Data on selenium-doped crystals: distance to the site's neighbours and maximum gap near the Fermi level

This table collects the calculated distance to the site's neighbours and maximum gap near the Fermi level of 13 selenium-doped crystals. All values come from PBE calculations carried out in GPAW.

```
crystal    crystal structure                                                               defect  mean distance to neighbours (Å)  max. gap near the Fermi level (eV)
SnS2                       –                                    Se-doped, sheet, cell of 36 atoms                             2.71                                 1.5
BP                  wurtzite                                           Se-doped, cell of 36 atoms                             2.09                                 1.1
WS2                        –                                    Se-doped, sheet, cell of 36 atoms                             2.55                                 1.8
GaTe                       –                                    Se-doped, sheet, cell of 36 atoms                             2.54                                 1.5
CsBr                  I4/mmm  Se-doped, −1.5% biaxial strain in the (001) plane, cell of 32 atoms                             3.69                                 3.2
LiBeAs                P4/nmm                                           Se-doped, cell of 24 atoms                             2.47                                 0.9
AlIn2AsP2               P3m1                                           Se-doped, cell of 24 atoms                             2.70                                 0.3
NaScCl4                 Pbcn                                           Se-doped, cell of 24 atoms                             2.61                                 1.9
Ge2PBr                     –                                    Se-doped, sheet, cell of 32 atoms                             2.45                                 0.9
Si3Ge3N8                  Pm                                           Se-doped, cell of 28 atoms                             2.43                                 1.4
AlP              zinc blende                                           Se-doped, cell of 54 atoms                             2.54                                 1.6
Al3InAs3P                R3m                                           Se-doped, cell of 48 atoms                             2.59                                 0.7
BN                         –                                    Se-doped, sheet, cell of 32 atoms                             2.06                                 2.7
```

There is no evident connection here between distance to the site's neighbours and maximum gap near the Fermi level. The values of maximum gap near the Fermi level span the interval between Se-doped AlIn2AsP2, with 0.3 eV, and Se-doped CsBr, with 3.2 eV.